Crystals of space group Pmm2 that contain oxygen: band gap and formation energy

The rows hold 14 crystals of space group Pmm2 that contain oxygen. Their band gap and formation energy are calculated values, obtained with r2SCAN in the unnamed plane-wave code. Mean atomic masses follow from the formulas. They are not results of the calculations.

| crystal | band gap (eV) | mean atomic mass (u) | formation energy (eV/atom) |
|---|---|---|---|
| KLaHf2O6 | 4.1 | 63.10 | −3.54 |
| SrZr2PbO6 | 3.9 | 57.33 | −3.13 |
| ZrHfSn2O8 | 3.6 | 52.93 | −2.57 |
| Sr4ZrHfTi2O12 | 3.2 | 45.40 | −3.51 |
| MgTi2PbO6 | 3.1 | 42.32 | −2.77 |
| Sr2ZrTiO6 | 3.0 | 41.03 | −3.49 |
| ScTaPb2O6 | 3.0 | 73.63 | −2.58 |
| HfSnPb2O6 | 2.9 | 80.76 | −2.16 |
| ZrHfTi2O8 | 2.7 | 41.12 | −3.42 |
| ZrSiGe2O6 | 2.1 | 36.06 | −2.15 |
| W3MoO12 | 0.7 | 52.47 | −2.24 |
| MoTe3O12 | 0.0 | 41.92 | −1.08 |
| RuPbBi2O6 | 0.0 | 82.22 | −0.96 |
| ZrNbGe2O6 | 0.0 | 42.54 | −2.14 |

Where the band gap is larger, the formation energy is mostly lower. ZrHfSn2O8 breaks the tendency. With 3.6 eV, its band gap is larger than the 2.7 eV of ZrHfTi2O8. Its formation energy of −2.57 eV/atom is higher than the −3.42 eV/atom of ZrHfTi2O8.